## Formation energy and mean nearest-neighbour distance of crystals of four elements

We calculated formation energy and mean nearest-neighbour distance for 11 crystals of four elements. All values come from PET-MAD-S 1.6 calculations carried out in UPET.

| crystal | structure | formation energy (eV/atom) | mean nearest-neighbour distance (Å) |
|---|---|---|---|
| Rb2SnPbI6 | P4/mmm | −1.19 | 3.373 |
| MgPbTeSe | P3m1 | −0.78 | 2.731 |
| MgTiCu2Te4 | I-4 | −0.52 | 2.619 |
| Ta2InSnS4 | P-6m2 | −1.00 | 2.557 |
| Na4PNCl2 | P3m1 | −1.11 | 2.458 |
| Ga2In6As7N | Pm | −0.25 | 2.455 |
| Al8Sb3AsP4 | R3m | −0.46 | 2.442 |
| Hf5Ge3PbC3 | P3m1 | −0.10 | 2.348 |
| Ga6SbAs3N2 | Cm | −0.15 | 2.256 |
| ScGa2In3N6 | C2 | −0.34 | 2.174 |
| GaInC3N6 | R3c | −0.11 | 1.383 |

In most pairs of crystals, the one with the larger mean nearest-neighbour distance has the lower formation energy. A departure from this pattern is seen for MgPbTeSe and Na4PNCl2. Their mean nearest-neighbour distances are 2.731 Å and 2.458 Å, so MgPbTeSe has the larger mean nearest-neighbour distance, but the formation energies are −0.78 eV/atom and −1.11 eV/atom, so the formation energy of MgPbTeSe is higher. Separating the table into crystals that contain gallium and those that do not gives mean formation energies of −0.21 eV/atom for the 4 in the first group and −0.74 eV/atom for the rest.